Results for crystals that contain gallium: volume per atom, minimum optical phonon frequency, maximum zone-centre phonon frequency without LO shift and formation energy

The following table covers 10 crystals that contain gallium. It shows their calculated volume per atom, minimum optical phonon frequency, maximum zone-centre phonon frequency without LO shift and formation energy, obtained with rVV10 in the unnamed plane-wave code.

```json
[
  {"crystal": "GaInO3", "structure": "Cmc2_1", "volume per atom (Å³)": 12.947, "min. optical phonon at Γ (cm⁻¹)": 69.30, "max. phonon at Γ, no LO shift (cm⁻¹)": 668, "formation energy (eV/atom)": -1.7750},
  {"crystal": "Ga2BrN", "structure": "P3m1", "volume per atom (Å³)": 21.226, "min. optical phonon at Γ (cm⁻¹)": -26.27, "max. phonon at Γ, no LO shift (cm⁻¹)": 586, "formation energy (eV/atom)": -0.2875},
  {"crystal": "GaBP2", "structure": "P-6m2", "volume per atom (Å³)": 21.280, "min. optical phonon at Γ (cm⁻¹)": -201.63, "max. phonon at Γ, no LO shift (cm⁻¹)": 588, "formation energy (eV/atom)": 0.4312},
  {"crystal": "GaSBr", "structure": "Pmmn", "volume per atom (Å³)": 23.584, "min. optical phonon at Γ (cm⁻¹)": -108.79, "max. phonon at Γ, no LO shift (cm⁻¹)": 306, "formation energy (eV/atom)": -0.7877},
  {"crystal": "Ga3GeSbSe7", "structure": "P3m1", "volume per atom (Å³)": 24.102, "min. optical phonon at Γ (cm⁻¹)": -78.71, "max. phonon at Γ, no LO shift (cm⁻¹)": 216, "formation energy (eV/atom)": -0.3354},
  {"crystal": "Ga2TeSe2", "structure": "R3m", "volume per atom (Å³)": 24.787, "min. optical phonon at Γ (cm⁻¹)": -70.77, "max. phonon at Γ, no LO shift (cm⁻¹)": 211, "formation energy (eV/atom)": -0.2939},
  {"crystal": "MgGa2Se4", "structure": "R-3m", "volume per atom (Å³)": 25.140, "min. optical phonon at Γ (cm⁻¹)": 33.85, "max. phonon at Γ, no LO shift (cm⁻¹)": 297, "formation energy (eV/atom)": -0.7527},
  {"crystal": "Ga4TeSeS2", "structure": "P3m1", "volume per atom (Å³)": 25.410, "min. optical phonon at Γ (cm⁻¹)": 20.33, "max. phonon at Γ, no LO shift (cm⁻¹)": 303, "formation energy (eV/atom)": -0.5476},
  {"crystal": "GaInSe2", "structure": "R3m", "volume per atom (Å³)": 28.017, "min. optical phonon at Γ (cm⁻¹)": 45.15, "max. phonon at Γ, no LO shift (cm⁻¹)": 249, "formation energy (eV/atom)": -0.4958},
  {"crystal": "Ga2Sn2Te5", "structure": "P-3m1", "volume per atom (Å³)": 30.894, "min. optical phonon at Γ (cm⁻¹)": -28.98, "max. phonon at Γ, no LO shift (cm⁻¹)": 150, "formation energy (eV/atom)": -0.2045}
]
```

Ga2Sn2Te5 has the largest volume per atom in the table, 30.894 Å³. At the other end, GaInO3 has the smallest volume per atom, 12.947 Å³. Compare the columns for volume per atom and maximum zone-centre phonon frequency without LO shift. Where the volume per atom is larger, the maximum zone-centre phonon frequency without LO shift is mostly lower.

The tendency does not hold everywhere. Take Ga4TeSeS2 and Ga3GeSbSe7. The volume per atom of Ga4TeSeS2 is 25.410 Å³ and that of Ga3GeSbSe7 is 24.102 Å³, so Ga4TeSeS2 has the larger volume per atom. Even so, the maximum zone-centre phonon frequency without LO shift of Ga4TeSeS2 is higher than that of Ga3GeSbSe7, 303 cm⁻¹ compared with 216 cm⁻¹. The 3 crystals that contain tellurium have a mean volume per atom of 27.030 Å³. For the rest, the mean is 22.328 Å³. A negative value in this phonon table is not a real frequency. It is an imaginary one, and its presence tells us the structure is not stable in this form.